# Computed minimum direct gap and mean nearest-neighbour distance across crystals that contain zirconium

The following values of minimum direct gap and mean nearest-neighbour distance were calculated for 14 crystals that contain zirconium with WC, using Quantum ESPRESSO. The column of mean atomic mass follows from composition alone. Calculations of this kind say nothing about whether each of these crystals can be prepared. Several are hypothetical.

```
crystal           structure  minimum direct gap (eV)  mean atomic mass (u)  mean nearest-neighbour distance (Å)
ZrHfO4                P-4m2                      4.3                    56                                 2.07
BaZr2PbO6              Amm2                      3.7                    62                                 2.16
ZrO2               P4_2/mnm                      3.6                    41                                 2.10
BaZr2SnO6              Amm2                      3.4                    53                                 2.13
BaZrO3     cubic perovskite                      3.3                    55                                 2.27
NaLaZr2O6            P4/mmm                      3.3                    44                                 2.21
ZrTiO4                I-4m2                      2.5                    34                                 1.98
ZrCoBi         half-Heusler                      1.7                   120                                 2.66
Zr2SN2                P-3m1                      1.6                    49                                 2.26
ZrTeO          half-Heusler                      0.9                    78                                 2.74
ZrSiC2               P6_3mc                      0.8                    36                                 1.97
ZrHfS4                P-4m2                      0.8                    66                                 2.53
ZrTiS4                P-4m2                      0.3                    45                                 2.47
ZrHfSe4               P-4m2                      0.3                    98                                 2.67
```

Of the crystals listed, ZrTeO has the largest mean nearest-neighbour distance (2.74 Å) and ZrSiC2 the smallest mean nearest-neighbour distance (1.97 Å). Where the mean atomic mass is higher, the mean nearest-neighbour distance is usually larger as well. ZrHfO4 and NaLaZr2O6 run against this tendency: ZrHfO4 has the higher mean atomic mass (56 u against 44 u), yet its mean nearest-neighbour distance is smaller (2.07 Å against 2.21 Å).